The data set covers 12 crystals that contain silver. For each crystal it gives density, density of states near the Fermi level and formation energy, calculated with PBEsol using VASP.

```
crystal      structure  density (g/cm³)  DOS within 0.2 eV of the Fermi level (states/eV per atom)  formation energy (eV/atom)
InAg3       Cu3Au type           10.261                                                       0.29                     -0.0608
InCuAgPd3         P3m1           11.028                                                       0.36                     -0.2787
AlNiAgPt         F-43m           11.539                                                       0.51                     -0.3447
AgMo4           I4/mmm           10.365                                                       0.92                      0.3332
CuAg5Sn2            Pm            9.977                                                       0.26                     -0.0182
Al6CoAg          P-6m2            4.377                                                       0.52                     -0.0599
Al3CuAg           P2/m            5.210                                                       0.27                     -0.0616
Ga3Ag2Sn          C2/m            8.095                                                       0.37                      0.0445
CuAgSn            P3m1            9.040                                                       0.33                      0.1645
MnAg2GeTe4       I-42m            7.219                                                       0.37                      0.1686
InAg5SnSb         Pmm2            9.490                                                       0.31                      0.0326
Ag3Pt             Pmmm           13.385                                                       0.35                      0.0081
```

The formation energy does not follow the density in any clear way here. For the 3 crystals that contain aluminium, the density averages 7.042 g/cm³. For all others it averages 9.873 g/cm³.